Below are Fermi velocity, density of states near the Fermi level and volume per atom of 12 crystals of two elements. They come from RPBE calculations run in SIESTA. The mean atomic mass is not a result of the calculations. It follows from the formula.

\begin{tabular}{lrrrrr}
\hline
crystal & structure & mean Fermi velocity (×10⁵ m/s) & DOS within 0.2 eV of the Fermi level (states/eV per atom) & volume per atom (Å³) & mean atomic mass (u) \\
\hline
V2Co & antifluorite & 2.26 & 1.81 & 14.600 & 53.61 \\
TaAl2 & P6/mmm & 3.91 & 0.68 & 16.543 & 78.30 \\
HfH2 & I4/mmm & 4.58 & 0.19 & 8.950 & 60.17 \\
NbRu3 & Cu3Au type & 4.68 & 1.17 & 15.014 & 99.03 \\
RuMo & R-3m & 5.39 & 1.06 & 15.073 & 98.51 \\
MoP & WC type & 5.88 & 0.41 & 14.772 & 63.46 \\
TaC & P6\_3/mmc & 6.37 & 0.43 & 13.345 & 96.48 \\
WP & WC type & 6.46 & 0.41 & 14.882 & 107.41 \\
WMo & R-3m & 6.50 & 0.80 & 16.648 & 139.90 \\
NbC & rock salt & 7.94 & 0.38 & 11.434 & 52.46 \\
AlCu & WC type & 8.91 & 0.23 & 13.996 & 45.26 \\
AlCu & CsCl type & 9.18 & 0.36 & 13.834 & 45.26 \\
\hline
\end{tabular}

- The largest volume per atom belongs to WMo. The smallest belongs to HfH2.
- Where the volume per atom is larger, the mean atomic mass is usually higher too.
- AlCu (WC type) and HfH2 go against the tendency. The volume per atom is larger for AlCu (WC type), at 13.996 Å³ against 8.950 Å³. Its mean atomic mass is still lower, at 45.26 u against 60.17 u.
- A similar volume per atom does not mean a similar mean atomic mass. MoP and WP have 14.772 Å³ and 14.882 Å³, but 63.46 u and 107.41 u.